### Crystals that contain platinum and their density of states near the Fermi level, minimum optical phonon frequency, mean nearest-neighbour distance and Fermi velocity

We have now calculated the density of states near the Fermi level, minimum optical phonon frequency, mean nearest-neighbour distance and Fermi velocity for 15 crystals that contain platinum, using r2SCAN in the unnamed plane-wave code, and the results are collected in the table.

```
crystal,DOS within 0.2 eV of the Fermi level (states/eV per atom),min. optical phonon at Γ (cm⁻¹),mean nearest-neighbour distance (Å),mean Fermi velocity (×10⁵ m/s)
TiHgPt2 (Heusler),0.607,70.4,2.7824,5.160
VPt (Pmma),0.965,78.0,2.6637,3.274
Pt2WMo (P4/mmm),0.782,91.7,2.7169,4.346
FePt3 (Cu3Au type),0.751,106.2,2.7513,4.034
TaPt2 (I4/mmm),0.376,108.4,2.7400,5.543
Cu2PtRh (P4mm),1.123,108.9,2.5561,2.955
Al3Pt (Cu3Au type),0.424,112.9,2.7571,6.828
Ti2AlPt (P4/mmm),1.021,123.6,2.7467,3.377
Ni2Pt (I4/mmm),1.124,133.7,2.4979,3.489
PtIr (P4/mmm),1.314,138.8,2.7471,4.656
AlPt (R-3m),0.248,164.6,2.6253,10.489
PtWSi (half-Heusler),1.116,174.4,2.5543,2.943
Fe2PtSi (F-43m),0.358,187.1,2.5454,5.890
Al2Pt (antifluorite),0.373,237.7,2.5556,10.416
PtSi2 (fluorite),0.256,255.4,2.4963,7.129
```

Where the minimum optical phonon frequency is higher, the mean nearest-neighbour distance is usually smaller. A case that breaks the pattern is Al3Pt next to VPt. Its minimum optical phonon frequency is higher, 112.9 cm⁻¹ compared with 78.0 cm⁻¹, and still its mean nearest-neighbour distance is larger, 2.7571 Å compared with 2.6637 Å. TiHgPt2 comes out on top for mean nearest-neighbour distance with 2.7824 Å, while PtSi2 sits at the bottom with 2.4963 Å.